mBJ calculations in VASP give the maximum atomic spin moments of the 10 crystals that contain chromium listed here. Relaxation of the structures was done separately, with PBEsol. The mean atomic mass follows directly from each formula.

| crystal | max. spin moment of an atom (μB) | mean atomic mass (u) |
|---|---|---|
| NaCrO2 (C2/m) | 2.721 | 26.7 |
| K3CrF6 (Fm-3m) | 2.748 | 28.3 |
| Li2Cr3TeO8 (R-3m) | 2.694 | 30.4 |
| CuCrO2 (C2/m) | 2.716 | 36.9 |
| YCrO3 (Pnma) | 2.731 | 37.8 |
| TaCrO4 (I4_1md) | 2.751 | 49.5 |
| MgCr2Se4 (spinel) | 2.863 | 63.5 |
| Cr4AlCuSe8 (F-43m) | 2.849 | 66.4 |
| MgCr4CdSe8 (F-43m) | 2.862 | 69.7 |
| Cr2CdSe4 (spinel) | 2.860 | 76.0 |

The maximum atomic spin moment is largest for MgCr2Se4 and smallest for Li2Cr3TeO8, at 2.863 μB and 2.694 μB. A higher mean atomic mass tends to go with a larger maximum atomic spin moment. Compare Li2Cr3TeO8 with NaCrO2: mean atomic mass 30.4 u against 26.7 u, maximum atomic spin moment 2.694 μB against 2.721 μB. The mean atomic mass of Li2Cr3TeO8 is higher, and still its maximum atomic spin moment is smaller. Averaged over the 4 crystals that contain selenium, the maximum atomic spin moment is 2.859 μB, against 2.727 μB for the others.